### Calculated gap between filled and empty levels and maximum atomic spin moment for point defects in crystals that contain gallium

The table lists gap between filled and empty levels and maximum atomic spin moment for 7 point defects in crystals that contain gallium. All values were calculated with PBEsol in GPAW 26.7.0.

\begin{tabular}{lrrrr}
\hline
crystal & crystal structure & defect & gap between filled and empty levels (eV) & max. spin moment of an atom (μB) \\
\hline
Ga2HgSe4 & I-4 & Ga vacancy (site 1 of 2), cell of 34 atoms & 0.000 & 0.11 \\
AlGa4Sb5 & R3m & Ga vacancy (site 2 of 4), cell of 29 atoms & 0.000 & 0.09 \\
Al2Ga3Sb5 & R3m & Ga vacancy (site 2 of 3), cell of 29 atoms & 0.000 & 0.07 \\
Al2GaInSe6 & P1 & 25\% Ti & 0.146 & 0.63 \\
Ga2CdSe4 & I-4 & Ga vacancy (site 1 of 2), cell of 34 atoms & 0.243 & 0.20 \\
Ga2S3 & P6\_1 & Cd-doped, cell of 30 atoms & 0.362 & 0.27 \\
LiGaSe2 & Pna2\_1 & Sb-doped, cell of 32 atoms & 0.498 & 0.27 \\
\hline
\end{tabular}

The mean gap between filled and empty levels is 0.049 eV among the 3 crystals that contain aluminium. It is 0.276 eV among the others. Where the maximum atomic spin moment is larger, the gap between filled and empty levels is usually larger too. One exception involves Al2GaInSe6 with 25% Ti and Cd-doped Ga2S3. Of the two, Al2GaInSe6 with 25% Ti has the larger maximum atomic spin moment, 0.63 μB to 0.27 μB. Its gap between filled and empty levels, at 0.146 eV, is smaller than the 0.362 eV of Cd-doped Ga2S3.